# Young's modulus and elastic constant C33 of crystals that contain nitrogen

With PBEsol in VASP, the Young's modulus and elastic constant C33 were calculated for 13 crystals that contain nitrogen. The results are listed in the table.

```
crystal             Young's modulus (GPa)  C33 (GPa)
HfMoN2F2 (P-4m2)                      219      438.5
Y2AlN3 (P-3m1)                        248      378.8
SiGe5N8 (R-3m)                        432      562.8
InBN2 (I-42d)                         314      247.6
TaMoN2 (P-3m1)                        567      819.0
Al2Ga3InN6 (P-4m2)                    245      252.7
AlGa3P3N (R3m)                        139      208.2
CdCN2 (R-3m)                           67      265.4
MgZr2N3Cl (P4/mmm)                    196      356.6
NbMoN2 (P4/mmm)                       271      710.6
BaNa2IN (P4/mmm)                       54       82.2
HfV5N6 (P-6m2)                        498      715.0
TiNb2CN2 (I4/mmm)                     423      498.1
```

Of all entries, the elastic constant C33 of TaMoN2 is highest (819.0 GPa). That of BaNa2IN is lowest (82.2 GPa). On the whole, the Young's modulus is higher in crystals whose elastic constant C33 is higher. The trend is not without exceptions. One exception is HfMoN2F2 compared with InBN2: HfMoN2F2 has the higher elastic constant C33 of the two (438.5 GPa against 247.6 GPa), yet its Young's modulus is lower (219 GPa against 314 GPa). A close pair in elastic constant C33 is formed by NbMoN2 and HfV5N6, with 710.6 GPa and 715.0 GPa. In Young's modulus they are clearly apart: 271 GPa and 498 GPa. Averaged over the 3 crystals that contain molybdenum, the elastic constant C33 is 656.0 GPa. Averaged over the others, it is 356.7 GPa.